## Table of effective electron mass, density and band gap for crystals of space group Fmm2

Here we give the effective electron mass, density and band gap of 8 crystals of space group Fmm2. The values come from PBE calculations in SIESTA 5.4.2.

| crystal | electron mass (mₑ) | density (g/cm³) | band gap (eV) |
|---|---|---|---|
| Mg2Hg2Te3Se | 0.07 | 5.557 | 0.7 |
| Zn4Cd4TeSeS6 | 0.12 | 4.636 | 0.9 |
| Mg2Pb2Te3Se | 0.45 | 4.833 | 1.0 |
| Al2GaIn5P8 | 0.10 | 3.994 | 1.1 |
| Na3SbSe2S2 | 0.76 | 3.272 | 1.1 |
| Mg2Zn2Te3Se | 0.13 | 4.323 | 1.5 |
| Si3SnO8 | 1.60 | 2.216 | 3.1 |
| Si3CO8 | 0.87 | 1.938 | 5.7 |

Crystals with a larger band gap mostly have a lower density. There are exceptions. Na3SbSe2S2 and Mg2Zn2Te3Se are a counterexample. With 1.5 eV against 1.1 eV, Mg2Zn2Te3Se has the larger band gap. But its density is higher: 4.323 g/cm³, against 3.272 g/cm³ for Na3SbSe2S2. The density ranges from 1.938 g/cm³ for Si3CO8 to 5.557 g/cm³ for Mg2Hg2Te3Se.